**Calculated maximum zone-centre phonon frequency without LO shift and minimum optical phonon frequency of crystals that contain strontium**

This table brings together 12 crystals that contain strontium and reports their maximum zone-centre phonon frequency without LO shift and minimum optical phonon frequency, which we compute with PET-MAD-S 1.6 in UPET 0.3.1. The calculations play no part in the mean atomic mass, which the formula already gives.

| crystal | structure | mean atomic mass (u) | max. phonon at Γ, no LO shift (cm⁻¹) | min. optical phonon at Γ (cm⁻¹) |
|---|---|---|---|---|
| Sr3Te2O9 | R-3c | 47.29 | 759.6 | −96 |
| BaSrTi2O6 | P4/mmm | 41.67 | 694.6 | −155 |
| Sr2ZnP2 | I4/mmm | 60.51 | 415.7 | 58 |
| BaSrSi4 | P2/m | 56.22 | 409.5 | 85 |
| SrCaF4 | P4/nmm | 33.95 | 407.9 | 82 |
| Sr2Li2AsP | Pmm2 | 49.17 | 404.2 | 73 |
| BaSrF4 | P4/mmm | 50.16 | 339.1 | 111 |
| SrLi2CdSb2 | Pmc2_1 | 76.24 | 333.3 | 38 |
| Na2SrPbS4 | I-42m | 58.63 | 305.8 | 58 |
| Sr2Ca2SiGe | Pmn2_1 | 59.35 | 237.8 | 76 |
| SrSn2PbSe6 | Imm2 | 100.61 | 199.2 | −60 |
| SrLaBi | Imm2 | 145.17 | 127.0 | 49 |

The minimum optical phonon frequency ranges from −155 cm⁻¹ for BaSrTi2O6 to 111 cm⁻¹ for BaSrF4. Knowing the mean atomic mass of a crystal here tells little about its minimum optical phonon frequency.

In the phonon table, a negative frequency stands for an imaginary mode, and such a mode shows that the structure is not stable in this form.